# Formation energy, minimum direct gap and volume per atom in a set of crystals of space group Imm2 that contain oxygen

Here are formation energy, minimum direct gap and volume per atom for 18 crystals of space group Imm2 that contain oxygen. Every value was calculated with PBEsol, using Quantum ESPRESSO 7.5.

```
crystal,formation energy (eV/atom),minimum direct gap (eV),volume per atom (Å³)
Sr2Ca2Bi2O,-1.541,0.889,28.5
Sr2Ca2Sb2O,-1.636,0.931,27.5
Sr2Ca2As2O,-1.686,1.086,24.5
CsRbO2,-1.092,1.843,23.5
BaSrPb2O6,-1.796,0.392,15.2
Ta2Sn2Pb4O13,-1.967,1.840,14.2
NaLaZr2O6,-3.259,3.855,13.4
Sn2Pb4P2O13,-1.549,1.379,12.4
SrTi2PbO6,-2.837,2.210,12.1
Mg3Zn4O7,-1.977,1.577,11.8
ScGaCu2O4,-1.870,1.485,11.8
SrCaTi2O6,-3.263,2.319,11.4
SiGeSn2O8,-1.928,1.685,10.4
SrHfAl2O6,-3.169,4.116,10.3
ZrSi2GeO8,-2.555,2.688,9.5
Si2GeSnO8,-2.181,2.597,9.3
TiSi2GeO8,-2.563,1.782,8.8
MgSiO3,-2.702,4.642,8.6
```

For MgSiO3 the volume per atom is 8.6 Å³, the smallest in the set, whereas Sr2Ca2Bi2O reaches 28.5 Å³, the largest. Mostly, the crystals with a larger minimum direct gap show a smaller volume per atom.

An exception shows up with NaLaZr2O6, whose minimum direct gap of 3.855 eV is larger than that of TiSi2GeO8 (1.782 eV). Its volume per atom, 13.4 Å³, is nonetheless larger than the 8.8 Å³ of TiSi2GeO8. If you take the 4 crystals that contain calcium, their volume per atom averages 23.0 Å³, while the rest come to 12.2 Å³.